# Calculated elastic constant C44, transverse speed of sound and volume per atom of crystals that contain rubidium

For 10 crystals that contain rubidium, the elastic constant C44, transverse speed of sound and volume per atom were calculated with SevenNet-0 using SevenNet, and the results are given below.

```
crystal,structure,C44 (GPa),transverse speed of sound (km/s),volume per atom (Å³)
RbAuC2N2,R-3,2.66,0.943,27.591
RbTlSnF6,P3m1,7.95,1.230,18.293
RbTaN2,R-3m,36.21,2.728,14.959
CsRb3I2Br2,I4/mmm,0.72,0.921,50.349
RbCdF3,cubic perovskite,16.64,2.189,18.319
RbMgF3,cubic perovskite,42.66,3.104,14.085
Rb2SiF6,Fm-3m,7.92,1.553,17.663
RbCdBr3,cubic perovskite,7.92,1.552,34.660
RbSrAu10,P6/mmm,14.79,1.148,22.591
RbHgCO3F,P-6m2,13.20,1.645,15.909
```

Crystals with a higher transverse speed of sound mostly have a higher elastic constant C44 as well. The tendency does not hold for Rb2SiF6 and RbSrAu10. Although the transverse speed of sound of Rb2SiF6, 1.553 km/s, is higher than that of RbSrAu10, 1.148 km/s, its elastic constant C44 of 7.92 GPa is lower than the 14.79 GPa of RbSrAu10. RbMgF3 has the highest elastic constant C44, 42.66 GPa, while CsRb3I2Br2 has the lowest, 0.72 GPa.